**Calculated electron affinity and mean nearest-neighbour distance of films with (10-10) faces**

All of the numbers in the following table come from calculations with LDA, run in GPAW. They give the electron affinity and mean nearest-neighbour distance of 12 films with (10-10) faces.

```
crystal          crystal structure                     film  electron affinity (eV)  mean nearest-neighbour distance (Å)
CdSe(10-10)               wurtzite                   14.8 Å                    4.87                               2.5630
Cd3Se2S(10-10)                   –   11 Å, S at the surface                    4.83                               2.4987
Cd3Te2S(10-10)                   –   12 Å, S at the surface                    4.82                               2.6134
Cd3Te2Se(10-10)                  –  12 Å, Se at the surface                    4.68                               2.6633
GeS2(10-10)                 P3_221                   11.5 Å                    4.52                               2.2125
Al4As3P(10-10)                   –   14 Å, P at the surface                    4.14                               2.3783
AlP(10-10)                wurtzite                   10.0 Å                    4.13                               2.3078
AlAs(10-10)               wurtzite                   13.8 Å                    4.12                               2.4119
GaAs(10-10)               wurtzite                    6.9 Å                    4.11                               2.3954
ZnS(10-10)                wurtzite                    9.7 Å                    3.80                               2.2354
MgS(10-10)                wurtzite                   10.5 Å                    3.42                               2.3651
Cs2ZrF6(10-10)               P-3m1                   10.7 Å                    0.77                               2.1919
```

Reading down the column, we find that the mean nearest-neighbour distance is largest for Cd3Te2Se(10-10), at 2.6633 Å, and smallest for Cs2ZrF6(10-10), at 2.1919 Å. There is a clear trend between the mean nearest-neighbour distance and the electron affinity. On the whole, the crystals with a larger mean nearest-neighbour distance also show a larger electron affinity. The comparison of GaAs(10-10) with GeS2(10-10) goes against the trend. Although GaAs(10-10) has the larger mean nearest-neighbour distance of the two, 2.3954 Å rather than 2.2125 Å, its electron affinity is smaller: 4.11 eV against 4.52 eV.